The substitution energy, distance to the site's neighbours and maximum gap near the Fermi level of 10 germanium-doped crystals appear in the table that follows. They come from calculations with r2SCAN+rVV10, carried out in the unnamed plane-wave code.

| crystal | crystal structure | defect | substitution energy (eV) | mean distance to neighbours (Å) | max. gap near the Fermi level (eV) |
|---|---|---|---|---|---|
| BeS | zinc blende | Ge-doped, cell of 54 atoms | 6.06 | 2.27 | 1.297 |
| SiC | P3m1 | Ge-doped, cell of 70 atoms | 4.57 | 2.17 | 1.730 |
| AlGa3O6 | R3 | Ge-doped, cell of 40 atoms | 3.39 | 2.05 | 3.572 |
| InS | Pnnm | Ge-doped, cell of 32 atoms | 3.24 | 2.49 | 1.274 |
| BaLiP | P-62m | Ge-doped, cell of 27 atoms | 2.08 | 3.05 | 1.148 |
| CdSiP2 | I-42d | Ge-doped, cell of 40 atoms | 1.99 | 2.58 | 0.811 |
| Sb2S3 | Pnma | Ge-doped, cell of 40 atoms | 1.77 | 2.54 | 0.966 |
| Zn2GaNO2 | Cmc2_1 | Ge-doped, cell of 36 atoms | 1.50 | 1.83 | 1.461 |
| HgSe | P3_221 | Ge-doped, cell of 24 atoms | 0.62 | 2.65 | 0.576 |
| Bi4Sb2Te9 | C2/m | Ge-doped, cell of 30 atoms | 0.53 | 3.04 | 0.523 |

No crystal in the table exceeds the distance to the site's neighbours of Ge-doped BaLiP, which is 3.05 Å, and none falls below that of Ge-doped Zn2GaNO2, which is 1.83 Å. Crystals with a larger maximum gap near the Fermi level tend, on the whole, to have a smaller distance to the site's neighbours. Compare Ge-doped BaLiP with Ge-doped CdSiP2: Ge-doped BaLiP has the larger maximum gap near the Fermi level, 1.148 eV as against 0.811 eV, and yet its distance to the site's neighbours (3.05 Å) is larger than that of Ge-doped CdSiP2 (2.58 Å). Each defect is neutral, and its energy is given for atoms exchanged with the pure elements.